## Results for crystals that contain carbon: densities of states near the Fermi level

This table contains densities of states near the Fermi level of 9 crystals that contain carbon, computed at the PBE level with CP2K. Before these calculations, the structures were relaxed with r2SCAN. The mean atomic mass is not a calculated result. It follows directly from the chemical formula.

| crystal | DOS within 0.2 eV of the Fermi level (states/eV per atom) | mean atomic mass (u) |
|---|---|---|
| Si2Ge2SnC (I-4m2) | 0.24 | 55 |
| TaSiC2 (P6_3mc) | 0.33 | 58 |
| WSiC2 (P-4m2) | 0.68 | 59 |
| Nb2AsC (P6_3/mmc) | 0.35 | 68 |
| Nb3WMo2C3 (P3m1) | 0.37 | 77 |
| Hf2TaNbC4 (C2/m) | 0.30 | 85 |
| Ta2WMoC4 (Amm2) | 0.62 | 86 |
| HfTa2C3 (P-3m1) | 0.26 | 96 |
| HfTa4C5 (Immm) | 0.26 | 96 |

In these data, the density of states near the Fermi level gives no clear indication of the mean atomic mass. WSiC2 shows the highest density of states near the Fermi level of the table and Si2Ge2SnC the lowest. The mean density of states near the Fermi level is 0.56 states/eV per atom for the 3 crystals that contain tungsten and 0.29 states/eV per atom for all others.